### Maximum zone-centre phonon frequency without LO shift, bulk modulus, minimum optical phonon frequency and Young's modulus of crystals of space group C2

This section reports calculated maximum zone-centre phonon frequency without LO shift, bulk modulus, minimum optical phonon frequency and Young's modulus for 14 crystals of space group C2. All values come from MACE-MPA-0 calculations carried out in MACE.

```
crystal      max. phonon at Γ, no LO shift (cm⁻¹)  bulk modulus (GPa)  min. optical phonon at Γ (cm⁻¹)  Young's modulus (GPa)
Ta2NbSi3Ge3                                330.04              211.03                           111.33                  322.5
Ti3Al4W9                                   321.81              227.93                            66.90                  280.8
LuYTa2O8                                   789.35              157.55                            99.29                  185.3
CoNi3Pd2                                   250.19              183.65                            65.13                  175.9
LuScTa2O8                                  791.16              161.52                           101.21                  168.1
HfCdSi2O7                                 1002.06              143.20                            17.78                  147.6
HfTiGa2As2                                 199.42              101.45                            53.77                  142.9
La2TaNbO8                                  763.66              111.88                            76.92                  117.6
MgZn5O6                                    518.34              127.35                           110.60                  114.5
AlGa2As2P                                  390.07               78.17                            82.62                  101.6
Mg2SiSnAs4                                 364.10               61.48                            49.52                   55.5
MgZn4CdSe6                                 270.62               50.55                            52.56                   55.4
Li3Cu5O4                                   717.99               80.55                            67.17                   42.3
ZnAl2P2I2                                  437.38               20.42                            44.49                   31.3
```

Taken as a whole, the table suggests that a higher Young's modulus usually accompanies a higher bulk modulus. An exception is MgZn5O6 compared with HfTiGa2As2: although the bulk modulus of MgZn5O6 is higher (127.35 GPa against 101.45 GPa), its Young's modulus is lower (114.5 GPa against 142.9 GPa). The comparison of Li3Cu5O4 with Mg2SiSnAs4 gives a further counter-example. The bulk modulus of Li3Cu5O4 is higher (80.55 GPa versus 61.48 GPa), yet its Young's modulus is lower, at 42.3 GPa as opposed to 55.5 GPa. Of the crystals listed, Ta2NbSi3Ge3 has the highest Young's modulus, at 322.5 GPa, and ZnAl2P2I2 the lowest Young's modulus, at 31.3 GPa. Some of the crystals considered exist only on paper, and calculations of this type give no indication of whether all of them can be made.